# Maximum atomic spin moment and density of states near the Fermi level for a set of point defects in crystals that contain iron

For this exercise I calculated the maximum atomic spin moment and density of states near the Fermi level of 9 point defects in crystals that contain iron with r2SCAN, running Quantum ESPRESSO 7.5, and collected the results in the table below. For the structures themselves I relied on a prior relaxation with PBEsol.

```
crystal    crystal structure                                               defect  max. spin moment of an atom (μB)  DOS within 0.4 eV of the Fermi level (states/eV per atom)
FeCo5                  P-6m2                                               20% Al                             2.991                                                       0.81
FeNi3             Cu3Au type                                               25% Mo                             3.400                                                       0.65
Fe2Ni5Pt                Cmmm                                               25% Ru                             3.387                                                       0.63
Fe                      R-3m    11.1% Co, +4.5% biaxial strain in the (111) plane                             2.943                                                       0.58
Fe6CoPt               P4/mmm                                             16.7% Mn                             3.522                                                       0.54
FeCoNiPd                Pmmm                                               25% Cu                             3.337                                                       0.49
MnFe2Ni9              P4/mmm                                             11.1% Li                             3.709                                                       0.49
FeB4                    Pnnm                                              12.5% P                             1.133                                                       0.26
Ba2NbFeO6             P4/mmm  O vacancy (next to 1 Fe and 1 Nb), cell of 29 atoms                             3.654                                                       0.17
```

No crystal in the table has a density of states near the Fermi level above that of FeCo5 with 20% Al (0.81 states/eV per atom) or below that of the O vacancy in Ba2NbFeO6 (0.17 states/eV per atom). I find no clear connection between density of states near the Fermi level and maximum atomic spin moment among these crystals.